Using PBEsol in VASP, the net spin moment per atom, lattice parameter a and density of states at the Fermi level were calculated for 6 crystals of space group P3m1, and the results are tabulated below.

| crystal | net moment per atom (μB) | a (Å) | DOS at the Fermi level (states/eV per atom) |
|---|---|---|---|
| LaTiO3 | 0.20 | 3.63 | 0.501 |
| CoRhRu | 0.46 | 2.62 | 1.284 |
| Zn3CuO4 | 0.04 | 3.22 | 0.428 |
| FeMoSbP | 0.26 | 3.28 | 0.979 |
| CrMoCN | 0.18 | 2.78 | 0.740 |
| FeMoBiP | 0.34 | 3.31 | 1.008 |

On the whole, the net spin moment per atom rises with the density of states at the Fermi level. CrMoCN and LaTiO3 run against this: CrMoCN has the higher density of states at the Fermi level (0.740 states/eV per atom against 0.501 states/eV per atom), yet its net spin moment per atom is smaller, 0.18 μB against 0.20 μB. The density of states at the Fermi level of CoRhRu is the highest in the table, at 1.284 states/eV per atom, and that of Zn3CuO4 the lowest, at 0.428 states/eV per atom.